Substitution energy and change in volume per atom in point defects in crystals that contain sulfur

Using PBEsol as implemented in Quantum ESPRESSO, the substitution energy and change in volume per atom were computed for 7 point defects in crystals that contain sulfur. The table summarizes these values.

| crystal | crystal structure | defect | substitution energy (eV) | change in volume (%) |
|---|---|---|---|---|
| TlS | I4/mcm | Cd-doped, cell of 32 atoms | -0.385 | -2.57 |
| MgMnS3 | R-3 | Cr-doped, cell of 30 atoms | 0.226 | 0.09 |
| Zr2CS | P6_3/mmc | Se-doped, cell of 32 atoms | 0.805 | 0.83 |
| Zn3Hg3Se2S4 | P3m1 | Cl-doped, cell of 36 atoms | -0.149 | 0.86 |
| TiS2 | I4_1/amd | Ga-doped, cell of 24 atoms | 3.550 | 0.89 |
| CdHgS2 | P6_3mc | Te-doped, cell of 32 atoms | 0.693 | 2.14 |
| Ba2Ag2CS | P-6m2 | As-doped, cell of 24 atoms | -4.146 | 3.67 |

No clear connection between the change in volume per atom and the substitution energy can be seen among these crystals. The substitution energy ranges from -4.146 eV for As-doped Ba2Ag2CS to 3.550 eV for Ga-doped TiS2. The defect energies are for neutral defects, with atoms exchanged with the pure elements.